A table of 6 crystals of space group P4/nmm that contain antimony is given below, with the lattice parameter a and minimum direct gap of each. These quantities were computed with r2SCAN, and VASP was used for the calculations.

| crystal | a (Å) | minimum direct gap (eV) |
|---|---|---|
| KMgSb | 4.82 | 1.721 |
| RbMgSb | 4.89 | 1.531 |
| NaMgSb | 4.64 | 1.627 |
| SrMnSbF | 4.33 | 1.129 |
| CaMnSbF | 4.18 | 1.049 |
| BaMnSbF | 4.48 | 1.140 |

As a rule, crystals with a larger lattice parameter a are seen to have a larger minimum direct gap as well, although there are exceptions. An exception to this tendency is formed by RbMgSb and KMgSb. The lattice parameter a of RbMgSb is larger (4.89 Å against 4.82 Å), yet its minimum direct gap (1.531 eV) is smaller than that of KMgSb (1.721 eV).